For 17 crystals of space group Pmmn, the volume per atom and density were calculated with PET-OMAD-S. The calculations were run in UPET, and the results are collected in the table below.

| crystal | volume per atom (Å³) | density (g/cm³) |
|---|---|---|
| Cs3AuGe4 | 35.04 | 5.25 |
| Nb2S5 | 24.79 | 3.31 |
| HfNbSi2 | 16.39 | 8.30 |
| TiAl2 | 16.21 | 3.48 |
| Hf2SiC | 15.34 | 10.75 |
| HfTi3Si4 | 15.12 | 5.96 |
| Ag2GeO3 | 13.46 | 6.92 |
| AlCu | 13.21 | 5.69 |
| AlCu3 | 11.95 | 7.56 |
| ScInN2 | 11.85 | 6.58 |
| Hf2CN | 11.81 | 13.46 |
| NiSi | 11.31 | 6.37 |
| Sc4AlInN6 | 10.97 | 5.12 |
| Nb2CN | 10.83 | 8.12 |
| HfNbO4 | 10.55 | 8.80 |
| ScAlN2 | 9.79 | 4.24 |
| TiAl2N3 | 8.67 | 4.59 |

The density does not follow the volume per atom in any evident way. The mean atomic mass divided by the volume per atom gives the density. If the mass is in u and the volume in Å³, the quotient is multiplied by 1.6605. The result is then in g/cm³. Hf2SiC and HfTi3Si4 have nearly the same volume per atom, at 15.34 Å³ and 15.12 Å³. Their densities, however, differ clearly: 10.75 g/cm³ and 5.96 g/cm³.